# Table of shear modulus, longitudinal speed of sound and bulk modulus, crystals of space group Pm

Set: 11 crystals of space group Pm. Quantities: shear modulus, longitudinal speed of sound and bulk modulus. Source: MACE-MPA-0 calculations in MACE.

```
crystal	shear modulus (GPa)	longitudinal speed of sound (km/s)	bulk modulus (GPa)
Mg4CdPdAs4	13	3.9	55.87
AlGa2InBi2As2	19	3.4	44.15
Ga7SbAs8	21	3.9	51.42
MgZn2HgO4	30	4.7	101.77
Al2Ni2Cu3Ag3	38	4.4	106.71
Fe3NiCuPt	63	4.9	169.11
Co10Ag3Pd	70	5.2	157.09
Fe3Pt5	71	4.4	215.68
Zr7NiSi8	74	6.4	126.49
Fe3CoNi6Pt2	88	5.3	197.69
ZrHfSi2	103	6.1	153.11
```

In most cases, where the longitudinal speed of sound is higher, the shear modulus is higher. Not all pairs follow the trend. Fe3NiCuPt has a higher longitudinal speed of sound than Fe3Pt5 (4.9 km/s vs. 4.4 km/s). Its shear modulus is lower, though: 63 GPa vs. 71 GPa. Split the table by whether the crystals contain arsenic. The 3 that do have a mean shear modulus of 18 GPa. The others have 67 GPa.

These results say nothing about whether each crystal can be made. Some of the crystals are only known on paper.